Computed maximum atomic spin moment, substitution energy, change in volume per atom and distance to the site's neighbours of selected tin-doped crystals

The following 9 tin-doped crystals were calculated with r2SCAN, using the unnamed code. For each crystal the table shows the maximum atomic spin moment, substitution energy, change in volume per atom and distance to the site's neighbours.

| crystal | crystal structure | defect | max. spin moment of an atom (μB) | substitution energy (eV) | change in volume (%) | mean distance to neighbours (Å) |
|---|---|---|---|---|---|---|
| MgGeP2 | I-42d | Sn-doped, cell of 32 atoms | 0.230 | 2.00 | 2.38 | 2.6969 |
| Zn2AlCuTe4 | I-42m | Sn-doped, cell of 40 atoms | 0.128 | 1.71 | 1.76 | 2.9118 |
| AlFeCo2 | Heusler | Sn-doped, cell of 32 atoms | 2.997 | 1.43 | 2.11 | 2.5249 |
| Nb2O5 | Pbam | Sn-doped, cell of 28 atoms | 0.639 | 6.48 | 2.92 | 2.0013 |
| VO2 | P4_2/mnm | Sn-doped, cell of 24 atoms | 1.186 | 2.78 | 3.21 | 2.0448 |
| V2O3 | R-3c | Sn-doped, cell of 40 atoms | 1.726 | 3.31 | 1.87 | 2.0653 |
| SrAlGaS4 | P4/nbm | Sn-doped, cell of 28 atoms | 0.185 | 3.82 | 1.58 | 2.5418 |
| MnGaGe | P4/nmm | Sn-doped, cell of 24 atoms | 3.442 | 0.69 | 2.25 | 2.8281 |
| Ca2Nb2O7 | Fd-3m | Sn-doped, cell of 44 atoms | 0.248 | 5.16 | 0.15 | 2.0418 |

Sn-doped Nb2O5 has the highest substitution energy in the table (6.48 eV), and Sn-doped MnGaGe the lowest (0.69 eV). The substitution energy and the distance to the site's neighbours tend to move in opposite directions here: a higher substitution energy usually comes with a smaller distance to the site's neighbours. Sn-doped MgGeP2 and Sn-doped AlFeCo2 go against this trend. Sn-doped MgGeP2 has the higher substitution energy of the two (2.00 eV against 1.43 eV), yet its distance to the site's neighbours (2.6969 Å) is larger than that of Sn-doped AlFeCo2 (2.5249 Å). Likewise, Sn-doped SrAlGaS4 has a higher substitution energy than Sn-doped VO2 (3.82 eV and 2.78 eV), but its distance to the site's neighbours is larger than that of Sn-doped VO2: 2.5418 Å for Sn-doped SrAlGaS4 compared with 2.0448 Å for Sn-doped VO2. The 4 crystals that contain oxygen have a mean substitution energy of 4.43 eV, compared with 1.93 eV for the others. Each defect is neutral, and its energy is taken relative to the pure elements with which atoms are exchanged.